I ran r2SCAN calculations in the unnamed code for 10 crystals that contain indium, and the table gives their minimum optical phonon frequency, lattice thermal conductivity at 300 K and mean nearest-neighbour distance. I did not calculate the mean atomic mass. It comes directly from the chemical formula.

```
crystal              min. optical phonon at Γ (cm⁻¹)  lattice thermal conductivity at 300 K (W/(m K))  mean nearest-neighbour distance (Å)  mean atomic mass (u)
Al3Ga2InP6 (P3m1)                               46.8                                             37.1                                 2.38                    43
Al5InP6 (P3m1)                                  50.0                                             42.7                                 2.39                    36
Al2In2As3P (Amm2)                               51.1                                             22.7                                 2.48                    67
AlGaInAs3 (Imm2)                                62.1                                             21.4                                 2.49                    73
AlGa2In2As5 (I-4m2)                             49.5                                             19.5                                 2.50                    77
Ga2In3As5 (Imm2)                                49.9                                             15.5                                 2.52                    86
Ga4In2Sb3As3 (P3m1)                             28.9                                             15.4                                 2.55                    92
AlGa2In2Sb5 (R3m)                               28.6                                             13.2                                 2.71                   100
GaIn3Sb4 (Pmm2)                                 39.7                                             11.7                                 2.75                   113
AlIn3Sb4 (P3m1)                                 29.9                                             11.4                                 2.77                   107
```

The mean nearest-neighbour distance and the lattice thermal conductivity at 300 K tend to move in opposite directions in this set. Against this trend, Al5InP6 has a lattice thermal conductivity at 300 K of 42.7 W/(m K), which is higher than the 37.1 W/(m K) of Al3Ga2InP6, although its mean nearest-neighbour distance of 2.39 Å is larger than the 2.38 Å of Al3Ga2InP6.

Of the crystals in the table, Al5InP6 has the highest lattice thermal conductivity at 300 K, at 42.7 W/(m K), and AlIn3Sb4 has the lowest lattice thermal conductivity at 300 K, at 11.4 W/(m K). For the crystals that contain phosphorus, 3 in all, the mean lattice thermal conductivity at 300 K comes to 34.2 W/(m K), against 15.4 W/(m K) for the remaining ones.